### Calculated formation energies of crystals of space group R-3m that contain sulfur

For 11 crystals of space group R-3m that contain sulfur we list here the formation energies, which were obtained from calculations with PBE, carried out in SIESTA 5.4.2. The mean atomic mass in the table is not a result of the calculations but follows directly from the chemical formula.

```
crystal     mean atomic mass (u)  formation energy (eV/atom)
Li2Pd3SN8                   34.1                      0.6624
AuSbS2                      95.7                     -0.0158
Ni3Bi3S8                    75.7                     -0.2322
Cu2SO                       43.8                     -0.2478
Fe3Bi3S8                    75.1                     -0.3045
Ni2SO                       41.4                     -0.4058
Cd2SeS                      84.0                     -0.5470
CdPb3S4                    107.8                     -0.5983
Pb7Se3S4                   129.7                     -0.6262
Zn2CrAl3S8                  37.2                     -1.0235
Zr4HfS10                    57.6                     -1.3746
```

Of the crystals listed, Li2Pd3SN8 has the highest formation energy, 0.6624 eV/atom, and Zr4HfS10 the lowest, at -1.3746 eV/atom. The formation energy and the mean atomic mass of these crystals do not appear to be related in any clear way.